**Computed outward shift of the neighbours and maximum shift of a host atom across bismuth vacancies in crystals that contain oxygen**

Here are 10 bismuth vacancies in crystals that contain oxygen with their outward shift of the neighbours and maximum shift of a host atom, all calculated with PET-OMat-S in UPET.

```
crystal     crystal structure                                      defect  mean outward shift of neighbours (Å)  max. shift of a host atom (Å)
SrBi2O6                 P-31m                Bi vacancy, cell of 26 atoms                                  0.01                           0.94
AlFe2BiO6                  R3                Bi vacancy, cell of 39 atoms                                  0.02                           0.32
ScAl2BiO6                  R3                Bi vacancy, cell of 39 atoms                                  0.08                           0.20
NiSnBi2O6                  R3  Bi vacancy (site 2 of 2), cell of 29 atoms                                  0.10                           0.38
ScFeBi2O6                  R3  Bi vacancy (site 1 of 2), cell of 29 atoms                                  0.17                           0.44
LuBi2ClO4              P4/mmm                Bi vacancy, cell of 31 atoms                                  0.19                           0.19
Al4Bi2O9                 Pbam                Bi vacancy, cell of 29 atoms                                  0.20                           0.45
Bi4BrCl3O4               Amm2  Bi vacancy (site 2 of 3), cell of 23 atoms                                  0.20                           0.32
BiFeO3                    R3c                Bi vacancy, cell of 39 atoms                                  0.23                           0.28
Bi2SO2                  P-3m1                Bi vacancy, cell of 29 atoms                                  0.31                           0.39
```

The Bi vacancy in LuBi2ClO4 has the smallest maximum shift of a host atom, 0.19 Å, and the Bi vacancy in SrBi2O6 the largest, 0.94 Å. Between the maximum shift of a host atom and the outward shift of the neighbours, this table shows no clear relation.